The table collects calculated elastic constant C12, elastic constant C11 and mean nearest-neighbour distance for 12 crystals of space group P4/mmm that contain gallium. The method was PET-OMAD-S, and the program UPET.

| crystal | C12 (GPa) | C11 (GPa) | mean nearest-neighbour distance (Å) |
|---|---|---|---|
| GaAlN2 | 18.85 | 510 | 2.070 |
| AlGaRu2 | 160.33 | 299 | 2.581 |
| ScGaN2 | 57.29 | 462 | 2.179 |
| Sc2ZnGa | 13.03 | 161 | 2.860 |
| Y6GaPbC2 | 26.17 | 181 | 2.608 |
| GaAuBi2 | 69.86 | 78 | 3.157 |
| Sc2GaCu | 27.22 | 154 | 2.831 |
| La6MgGa | 30.59 | 50 | 3.428 |
| Ga2CuIr | 202.44 | 118 | 2.596 |
| GaInTe2 | 39.81 | 74 | 2.992 |
| GaInSe2 | 49.09 | 85 | 2.819 |
| Li2GaPb | 11.22 | 63 | 2.886 |

Crystals with a higher elastic constant C11 mostly have a smaller mean nearest-neighbour distance. Not every pair fits, however. For Sc2ZnGa and Ga2CuIr the elastic constant C11 is 161 GPa and 118 GPa, and the mean nearest-neighbour distance is 2.860 Å and 2.596 Å, so the higher elastic constant C11 here goes with the larger mean nearest-neighbour distance. Looking down the column for mean nearest-neighbour distance, we find the largest value for La6MgGa (3.428 Å) and the smallest for GaAlN2 (2.070 Å).